I calculated the minimum direct gap and electron affinity for 10 films that contain gallium with PBE, using Quantum ESPRESSO, and list the results below.

```
crystal              crystal structure                     film  minimum direct gap (eV)  electron affinity (eV)
Al2GaP3(010)                      Imm2                   11.7 Å                      1.8                     4.2
GaIn4As5(100)                     Imm2                    8.6 Å                      0.8                     4.1
Al2GaSbAs2(010)                      –  12 Å, Sb at the surface                      0.9                     4.0
Al2Ga2C3(11-20)                   R-3m                    8.4 Å                      1.2                     3.9
GaInSbP(11-20)                    P3m1                    8.5 Å                      0.9                     3.9
AlGaBiSb(11-20)                      –   9 Å, Bi at the surface                      0.7                     3.8
Al2Ga3Sb3As2(11-20)                R3m                    4.3 Å                      1.5                     3.8
AlGa2AsP2(11-20)                  P3m1                    4.0 Å                      2.0                     3.7
BaGaCuP2(100)                    I-4m2                    7.9 Å                      0.3                     3.3
BaLaGaO4(100)                     I4mm                    9.9 Å                      2.1                     2.3
```

At the top end of electron affinity is Al2GaP3(010) with 4.2 eV. At the bottom end is BaLaGaO4(100) with 2.3 eV. There is no evident tendency linking minimum direct gap and electron affinity among these entries. Mean electron affinity: 3.9 eV for the 6 crystals that contain aluminium, 3.4 eV for the rest.